The following values of density of states near the Fermi level and work function were calculated for 10 films with (101) faces with PBEsol, using CP2K 2026.2. The crystal structures had been relaxed beforehand with r2SCAN.

| crystal | crystal structure | film | DOS within 0.2 eV of the Fermi level (states/eV per atom) | work function (eV) |
|---|---|---|---|---|
| NiMo2(101) | I4/mcm | 9.2 Å | 1.22 | 4.744 |
| NbRh(101) | P4/mmm | 9.1 Å | 0.98 | 4.700 |
| Al2Cu(101) | I4/mcm | 9.4 Å | 0.40 | 4.592 |
| Cd(101) | I4/mmm | 13.9 Å | 0.41 | 4.236 |
| Nb2Ni(101) | I4/mcm | 11.4 Å | 1.16 | 4.234 |
| WMo8(101) | I4/mmm | 8.9 Å | 0.92 | 4.053 |
| Zr2Rh(101) | I4/mcm | 6.3 Å | 1.36 | 3.981 |
| Nb8Au(101) | I4/mmm | 12.7 Å | 1.03 | 3.730 |
| Zr2Ir(101) | I4/mcm | 4.3 Å | 1.27 | 3.729 |
| Zr4AgAu(101) | P4/mmm | 12.5 Å | 0.85 | 3.403 |

No consistent relation between the density of states near the Fermi level and the work function is apparent here. Of the crystals listed, NiMo2(101) has the largest work function (4.744 eV) and Zr4AgAu(101) the smallest work function (3.403 eV). Averaged over the 3 crystals that contain zirconium, the work function is 3.704 eV, against 4.327 eV for the rest.